Using VASP at the PBE level, we computed the Young's modulus, electronic permittivity and maximum zone-centre phonon frequency without LO shift of 9 crystals of three elements. The table collects these results.

| crystal | Young's modulus (GPa) | electronic relative permittivity | max. phonon at Γ, no LO shift (cm⁻¹) |
|---|---|---|---|
| Al2CS (R3m) | 143.7 | 7.04 | 714 |
| YNbO4 (Cmmm) | 198.2 | 5.26 | 763 |
| Na2NiF6 (Fm-3m) | 35.9 | 2.57 | 635 |
| Al2AsP (Cm) | 109.0 | 8.81 | 415 |
| Al5InP6 (P31m) | 108.8 | 8.57 | 435 |
| K2HfCl6 (Fm-3m) | 14.8 | 2.78 | 327 |
| CsBaI3 (cubic perovskite) | 11.7 | 2.93 | 114 |
| KNbO3 (Amm2) | 116.9 | 5.14 | 605 |
| ScInN2 (C2/m) | 269.4 | 9.72 | 569 |

Compare the Young's modulus with the maximum zone-centre phonon frequency without LO shift: where one is higher, the other is usually higher too. A counterexample is found in Al2AsP and Na2NiF6: 109.0 GPa against 35.9 GPa in Young's modulus, so Al2AsP has the higher Young's modulus, but 415 cm⁻¹ against 635 cm⁻¹ in maximum zone-centre phonon frequency without LO shift, so its maximum zone-centre phonon frequency without LO shift is lower. The Young's modulus is highest for ScInN2, at 269.4 GPa, and lowest for CsBaI3, at 11.7 GPa.